What follows are 15 films with (001) faces that contain ruthenium with their surface energy and density of states near the Fermi level. Every value comes from our own PBE calculations in VASP 6.6.1.

```
crystal          crystal structure    film  surface energy (J/m²)  DOS within 0.2 eV of the Fermi level (states/eV per atom)
IrRu2(001)                    C2/m  18.7 Å                   3.15                                                        1.0
IrRu(001)                     Pmmn  14.2 Å                   3.47                                                        1.2
Mg3Ru2(001)                 P4_132   5.2 Å                   1.42                                                        0.6
SrRuO3(001)                   Pnma   5.6 Å                   0.96                                                        0.5
RhRuO4(001)                 P2_1/c  10.3 Å                   1.28                                                        0.5
RhRu3(001)                    Cmcm   8.6 Å                   2.45                                                        1.2
Ni2RuSi6(001)                 Immm  11.7 Å                   1.56                                                        0.4
Ba2RuO4(001)                I4/mmm  13.6 Å                   0.36                                                        0.5
NiPd2RuGe2(001)              P-4m2  13.0 Å                   1.14                                                        1.0
RhRu(001)                     C2/m  18.5 Å                   2.56                                                        1.3
Cu2Ru(001)                  I4/mmm  11.6 Å                   1.61                                                        1.0
PtRu2(001)                    Immm  16.5 Å                   3.16                                                        1.3
NiRuSiGe(001)               P2_1/m  19.4 Å                   1.46                                                        0.4
CoRu(001)                     P2/m  19.1 Å                   2.29                                                        1.5
TiRuSi(001)                   Pnma  10.9 Å                   2.41                                                        0.9
```

On the whole, the surface energy goes up as the density of states near the Fermi level goes up. Expect some exceptions. An exception to watch for is NiPd2RuGe2(001). Its density of states near the Fermi level of 1.0 states/eV per atom is above the 0.4 states/eV per atom of Ni2RuSi6(001), and still its surface energy (1.14 J/m²) is lower than that of Ni2RuSi6(001) (1.56 J/m²). The highest surface energy belongs to IrRu(001), with 3.47 J/m², and the lowest surface energy to Ba2RuO4(001), with 0.36 J/m².